Results for crystals that contain arsenic: elastic constant C13 and density

With MACE, the elastic constant C13 and density were computed at the MACE-MPA-0+D3(BJ) level for 8 crystals that contain arsenic, which are collected in the following table.

```
crystal             C13 (GPa)  density (g/cm³)
Li2TaAsO6 (R3)           17.3              5.9
InAs (wurtzite)          32.8              5.5
In6SbAs5 (P3m1)          35.3              5.5
GaAlAs2 (P3m1)           46.9              4.5
GaIn3As2P2 (P-4m2)       56.3              5.0
AlAs (wurtzite)          57.8              3.7
GaAlAs2 (P-4m2)          65.8              4.5
B6As5N (P31m)            67.9              5.0
```

Crystals with a higher elastic constant C13 tend to have a lower density. An exception to this tendency is B6As5N: its elastic constant C13 is higher than that of GaAlAs2 (P3m1) (67.9 GPa against 46.9 GPa), yet its density is higher (5.0 g/cm³ against 4.5 g/cm³). The average density differs between the 3 crystals that contain aluminium (4.2 g/cm³) and the rest of the table (5.4 g/cm³).